Computed band gap and ionisation energy of selected films with (11-20) faces

Using revPBE in VASP 6.6.1, I worked out the band gap and ionisation energy for 8 films with (11-20) faces, and these calculated values make up the table below. The geometries come from an earlier relaxation with PBEsol.

| crystal | crystal structure | film | band gap (eV) | ionisation energy (eV) |
|---|---|---|---|---|
| ScAlN2(11-20) | P3m1 | 10.0 Å | 2.23 | 4.118 |
| GeSn2C(11-20) | R3m | 7.8 Å | 0.19 | 4.131 |
| GeSn2Te2Se(11-20) | P3m1 | 8.5 Å | 0.59 | 4.441 |
| AsP(11-20) | – | 9 Å, As at the surface | 0.19 | 4.833 |
| Si2GeSn(11-20) | R3m | 4.1 Å, H-capped | 2.06 | 4.943 |
| Si2GeC(11-20) | R3m | 3.5 Å | 0.87 | 4.946 |
| GaAlAs2(11-20) | R3m | 8.0 Å | 1.08 | 5.088 |
| Al2AsP(11-20) | R3m | 7.9 Å | 1.26 | 5.484 |

- The ionisation energy is highest for Al2AsP(11-20), at 5.484 eV, and lowest for ScAlN2(11-20), at 4.118 eV.
- Knowing the band gap of a crystal in this table does not say much about its ionisation energy.
- The mean ionisation energy is 5.135 eV for the 3 crystals that contain arsenic and 4.516 eV for all the others.